We have now calculated the maximum zone-centre phonon frequency without LO shift, formation energy and minimum optical phonon frequency for 13 crystals of four elements, using SevenNet-l3i5 in SevenNet, and the results are collected in the table.

```
crystal	structure	max. phonon at Γ, no LO shift (cm⁻¹)	formation energy (eV/atom)	min. optical phonon at Γ (cm⁻¹)
Sc2ZrSiO7	Cm	990.41	-3.23	83.6
Ba2ZrHfO6	Fm-3m	786.97	-3.31	46.5
Sr2HfNbO6	I4/m	772.16	-3.04	-58.5
Ba2ZrSnO6	Fm-3m	759.18	-2.73	60.3
La2CdSiO6	R-3	695.91	-2.72	103.8
Sr4NbSbO8	C2/m	604.77	-2.46	-124.1
Mn6NiIrN2	Fm-3m	546.27	-0.16	-61.1
RbKHg2F6	P4/mmm	362.36	-2.01	-72.2
PtIrSiGe	Pm	362.23	-0.56	35.3
Ti2Ni3PtSi2	Pm	357.00	-0.72	86.1
TiCo3Ru3Mo	Pm	264.48	-0.15	64.7
MgAlCuAs2	Pmmm	262.15	-0.01	-36.3
GeSb2Te2Se2	I-4m2	148.67	-0.10	-102.1
```

Where the formation energy is higher, the maximum zone-centre phonon frequency without LO shift is usually lower. Compare Mn6NiIrN2 with Ti2Ni3PtSi2. The formation energy is higher for Mn6NiIrN2 (-0.16 eV/atom against -0.72 eV/atom), but the maximum zone-centre phonon frequency without LO shift of Mn6NiIrN2 is higher (546.27 cm⁻¹ against 357.00 cm⁻¹). MgAlCuAs2 comes out on top for formation energy with -0.01 eV/atom, while Ba2ZrHfO6 sits at the bottom with -3.31 eV/atom.

The phonon frequencies below follow the usual convention, with imaginary frequencies listed as negative numbers. A structure with any of these is not stable in this form.